Results for crystals that contain magnesium: minimum direct gap and effective hole mass

Using LDA in SIESTA 5.4.2, we obtain the minimum direct gap and effective hole mass of 9 crystals that contain magnesium. The table below lists the results. The crystal structures come from an earlier relaxation with PBE.

```
crystal      structure  minimum direct gap (eV)  hole mass (mₑ)
YMg4NbO8           I-4                    3.018           3.711
MgZnGe2O6       Pmc2_1                    2.147           2.866
Mg2Pb2TeSe3       P3m1                    1.738           0.959
Mg5SeS4            R3m                    2.615           0.708
MgZn3O4           P3m1                    1.249           0.634
Mg2Zn2TeSe3       P3m1                    0.601           0.409
Mg3PN             Pnma                    1.562           0.279
MgZnCd2Te4          Cm                    0.868           0.191
MgCd3HgTe5        Imm2                    0.422           0.120
```

The minimum direct gap ranges from 0.422 eV for MgCd3HgTe5 to 3.018 eV for YMg4NbO8. The table shows a general tendency for the minimum direct gap to increase along with the effective hole mass, although not in every case. Compared with Mg5SeS4, MgZnGe2O6 has a larger effective hole mass, 2.866 mₑ against 0.708 mₑ, but a minimum direct gap that is smaller, 2.147 eV against 2.615 eV. Splitting the table, we find a mean minimum direct gap of 0.907 eV for the 4 crystals that contain tellurium and of 2.118 eV for the rest.